Below you will find 15 oxygen-doped crystals with their substitution energy, change in volume per atom and distance to the site's neighbours, all of them computed with r2SCAN in VASP.

| crystal | crystal structure | defect | substitution energy (eV) | change in volume (%) | mean distance to neighbours (Å) |
|---|---|---|---|---|---|
| InN | wurtzite | O-doped, cell of 36 atoms | -2.47 | 0.63 | 2.237 |
| MgZrInC | P-6m2 | O-doped, cell of 32 atoms | -4.11 | -1.02 | 2.342 |
| HfB2 | P6/mmm | O-doped, cell of 24 atoms | 1.86 | 1.95 | 2.012 |
| MoB2 | P6/mmm | O-doped, cell of 24 atoms | 1.27 | 2.04 | 1.782 |
| InH2F | P4/mmm | O-doped, cell of 32 atoms | 3.13 | -1.71 | 2.012 |
| HfTiC2 | R-3m | O-doped, cell of 28 atoms | -4.53 | -0.13 | 2.308 |
| Zr6CN5 | P2/m | O-doped, cell of 24 atoms | -1.59 | 0.03 | 2.364 |
| HfTi3N2 | Amm2 | O-doped, cell of 24 atoms | -1.46 | -0.06 | 2.120 |
| AlN | P6_3/mmc | O-doped, cell of 48 atoms | 0.78 | 0.81 | 2.031 |
| ZnSnN2 | R3m | O-doped, cell of 28 atoms | -1.68 | 1.09 | 2.188 |
| Sc3In2N5 | C2/m | O-doped, cell of 30 atoms | -2.06 | 0.00 | 2.338 |
| Ti2CN | I4_1/amd | O-doped, cell of 32 atoms | -1.89 | 0.23 | 2.209 |
| TaNbC2 | R-3m | O-doped, cell of 28 atoms | -2.82 | 0.35 | 2.375 |
| NbN | NiAs type | O-doped, cell of 36 atoms | -1.65 | 0.00 | 2.274 |
| HfTiCN | P4mm | O-doped, cell of 32 atoms | -1.76 | 0.18 | 2.286 |

Crystals with a higher substitution energy mostly have a smaller distance to the site's neighbours. This does not hold for O-doped Zr6CN5 and O-doped InN. Although O-doped Zr6CN5 has a higher substitution energy, -1.59 eV against -2.47 eV, its distance to the site's neighbours of 2.364 Å is larger than the 2.237 Å of O-doped InN. All defects here are neutral. Their energies refer to atoms exchanged with the pure elements.